Calculated densities of states near the Fermi level of crystals of space group P4mm

We calculated the densities of states near the Fermi level of 12 crystals of space group P4mm with SCAN, using VASP 6.6.1. The results are collected in the table. Structural relaxation was done beforehand, with r2SCAN. Mind that the mean atomic mass is not calculated here. It is fixed by the chemical formula.

```
crystal     mean atomic mass (u)  DOS within 0.2 eV of the Fermi level (states/eV per atom)
TiTaCo3Ru3                 88.60                                                      1.106
TaCo3Ru3Mo                 94.61                                                      0.732
TaCo3Ru3W                 105.60                                                      0.725
Mn2AlGaSn2                 74.00                                                      0.502
AlCoCuW                    83.33                                                      0.497
Hf2TiVN4                   63.98                                                      0.491
Mn2AlGaPb2                103.50                                                      0.439
Nb2Cr2CN                   52.64                                                      0.401
Ba2VPN4                    51.58                                                      0.185
Ba2VAsN4                   57.07                                                      0.174
Ba2VBiN4                   73.83                                                      0.154
MgZn2CdO4                  41.43                                                      0.058
```

The density of states near the Fermi level ranges from 0.058 states/eV per atom for MgZn2CdO4 to 1.106 states/eV per atom for TiTaCo3Ru3. On the whole, a higher density of states near the Fermi level goes together with a higher mean atomic mass in this table. The tendency does not hold for Mn2AlGaSn2 and Mn2AlGaPb2. With 0.502 states/eV per atom against 0.439 states/eV per atom, Mn2AlGaSn2 has the higher density of states near the Fermi level, but with 74.00 u against 103.50 u, its mean atomic mass is lower. Averaged over the 3 crystals that contain ruthenium, the density of states near the Fermi level is 0.854 states/eV per atom. The remaining crystals give a mean of 0.322 states/eV per atom.